### Band gap, density and volume per atom for a set of crystals that contain sulfur

Below are the band gap, density and volume per atom of 10 crystals that contain sulfur. All values come from r2SCAN calculations run in VASP. Keep in mind that these calculations say nothing about whether each crystal can actually be made. Some are known only on paper.

```
crystal         structure  band gap (eV)  density (g/cm³)  volume per atom (Å³)
ZrHfSO              P-6m2            0.0             9.00                14.658
Cu6SeS5                Cm            0.0             5.00                17.166
NbCu3S2O2            Cmm2            1.6             4.16                18.942
Cu3AsSe2S2           Cmm2            0.0             5.14                19.684
Mg2TeS             P4/mmm            1.5             3.90                22.151
Na2S         antifluorite            3.1             1.90                22.765
SiGeSe2S2              C2            2.1             3.53                25.285
Hg3Pb3Se4S2          P4mm            0.0             8.57                25.887
TlSbS2               R-3m            0.3             6.25                25.921
CdBiS2I              C2/m            1.9             6.18                27.533
```

Of all the crystals listed, ZrHfSO has the highest density at 9.00 g/cm³, while Na2S has the lowest at 1.90 g/cm³. The band gap and the density mostly move in opposite directions here. A crystal with a larger band gap usually has a lower density. One exception is TlSbS2 compared with Cu6SeS5: TlSbS2 has the larger band gap of the two (0.3 eV against 0.0 eV), yet its density is higher (6.25 g/cm³ against 5.00 g/cm³).